Using VASP at the SCAN level, we have calculated the density of states near the Fermi level and Fermi velocity of 15 crystals that contain titanium, and the table below sets them side by side. The crystal structures used here had been relaxed beforehand with PBEsol. The mean atomic mass in the table is not a result of the calculations but follows directly from the formula.

| crystal | mean atomic mass (u) | DOS within 0.2 eV of the Fermi level (states/eV per atom) | mean Fermi velocity (×10⁵ m/s) |
|---|---|---|---|
| TiSnC2 (R-3m) | 47.65 | 0.17 | 5.046 |
| TiCrCN (R3m) | 31.47 | 0.35 | 4.004 |
| TiVCN (R3m) | 31.21 | 0.39 | 4.537 |
| TiN (rock salt) | 30.94 | 0.40 | 7.467 |
| TiNbN2 (P4/mmm) | 42.20 | 0.42 | 8.609 |
| TiSi (Cmmm) | 37.98 | 0.51 | 5.018 |
| Ti2C (R-3m) | 35.91 | 0.61 | 3.059 |
| TiAlCo2 (P4/mmm) | 48.18 | 0.71 | 2.815 |
| TiRu (WC type) | 74.47 | 0.88 | 4.118 |
| TiCuW2 (R3m) | 119.77 | 1.02 | 2.978 |
| TiCo (WC type) | 53.40 | 1.28 | 2.334 |
| TiNi (WC type) | 53.28 | 1.29 | 2.226 |
| TiTa (P-3m1) | 114.41 | 1.29 | 3.135 |
| TiTa (WC type) | 114.41 | 1.33 | 3.529 |
| TiRh (WC type) | 75.39 | 1.36 | 2.747 |

Of the crystals in the table, TiNbN2 has the highest Fermi velocity, 8.609 ×10⁵ m/s, and TiNi the lowest, 2.226 ×10⁵ m/s. On the whole, crystals with a higher Fermi velocity tend to have a lower density of states near the Fermi level, although the trend is not without exceptions. Looking closely, TiTa (WC type) and TiAlCo2 do not fit the pattern. The Fermi velocity is 3.529 ×10⁵ m/s for TiTa (WC type) and 2.815 ×10⁵ m/s for TiAlCo2, while the density of states near the Fermi level is 1.33 states/eV per atom for TiTa (WC type) and 0.71 states/eV per atom for TiAlCo2, so the density of states near the Fermi level of TiTa (WC type) is higher.